**Computed volume per atom and elastic constant C13 for crystals that contain tellurium**

Listed below are 11 crystals that contain tellurium with their volume per atom and elastic constant C13, each worked out in UPET 0.3.1 with PET-OMAD-S.

```
crystal               volume per atom (Å³)  C13 (GPa)
MgZnHgTe3 (P3m1)                      31.9      27.14
Cd3Te2S (I-4m2)                       30.8      38.87
NaLiHgTe2 (P-4m2)                     30.2      22.87
Mg2Zn2Te3Se (R3m)                     28.8      28.06
Sn3TeSe2 (P-3m1)                      27.8      39.50
In2TeS (R-3m)                         25.4      41.42
NaGaTeSe (P4/mmm)                     23.6      16.92
Zn3Hg3TeS5 (P3m1)                     23.5      42.26
AlAuTe2 (R-3m)                        23.5      70.03
Zn6TeSe5 (R3)                         23.3      33.59
Li2Mg3As2Te (P4/mmm)                  20.0      25.98
```

No crystal here goes above the elastic constant C13 of AlAuTe2, which is 70.03 GPa, or below that of NaGaTeSe, which is 16.92 GPa. Knowing the volume per atom of a crystal here tells you little about its elastic constant C13. AlAuTe2 and Zn6TeSe5 are almost twins in volume per atom (23.5 Å³ and 23.3 Å³) but not in elastic constant C13, where they reach 70.03 GPa and 33.59 GPa.